We calculated the mean nearest-neighbour distance and minimum direct gap of 14 films that contain aluminium with PBEsol, using GPAW, and collected the results in the table.

```
crystal           crystal structure                    film  mean nearest-neighbour distance (Å)  minimum direct gap (eV)
AlIn2Sb2P(010)                   Cm                   6.6 Å                                2.529                      0.6
Al5InAs6(010)                    Cm                  12.2 Å                                2.460                      1.5
GaAlAs2(11-20)                    –  8 Å, As at the surface                                2.444                      1.4
AlGa3SbAs3(010)                  Cm                   4.1 Å                                2.439                      1.6
Al4As3P(010)                     Cm                   9.9 Å                                2.397                      1.7
AlInP2(11-20)                  P3m1                   4.0 Å                                2.353                      2.1
AlP(11-20)                 wurtzite                   9.7 Å                                2.339                      1.8
Al2InP3(100)                  I-4m2                   4.0 Å                                2.332                      2.0
Al2AsP(11-20)                   R3m                   3.9 Å                                2.332                      2.2
AlIn2P2N(11-20)                P3m1                   3.8 Å                                2.184                      1.9
AlB2Sb2As(11-20)               P3m1                   3.8 Å                                2.159                      1.2
Al6SeC3S2(10-10)               P31m                  15.5 Å                                2.026                      1.5
Al5InN6(010)                   C2/m                  13.3 Å                                1.984                      0.4
YAlO3(11-20)                   R-3c                   7.9 Å                                1.933                      4.0
```

- YAlO3(11-20) has the largest minimum direct gap, 4.0 eV, and Al5InN6(010) the smallest, 0.4 eV.
- Sorting by minimum direct gap does not sort the crystals by mean nearest-neighbour distance in any clear way, so the two seem unrelated in this table.
- The 3 crystals that contain antimony have a mean minimum direct gap of 1.1 eV, the others one of 1.9 eV.